# Table of calculated maximum zone-centre phonon frequencies without LO shift: crystals of space group R-3m

We calculate the maximum zone-centre phonon frequencies without LO shift of 8 crystals of space group R-3m with SevenNet-l3i5, using SevenNet 0.13.0, and collect the values in the table below. The calculations do not produce the mean atomic mass. It comes directly from the chemical formula.

```
crystal   max. phonon at Γ, no LO shift (cm⁻¹)  mean atomic mass (u)
NiRuSi4                                 306.61                 45.35
K4HgP2                                  322.44                 59.85
CoNiCu4                                 263.64                 61.97
Gd2SeS                                  260.63                106.38
SrHgO2                                  610.20                 80.05
KBiS2                                   231.81                 78.05
Hf2CN                                   605.87                 95.75
Zr4HfO10                                608.20                 46.89
```

The maximum zone-centre phonon frequency without LO shift does not follow the mean atomic mass in any clear way here. The highest maximum zone-centre phonon frequency without LO shift belongs to SrHgO2 (610.20 cm⁻¹), the lowest to KBiS2 (231.81 cm⁻¹).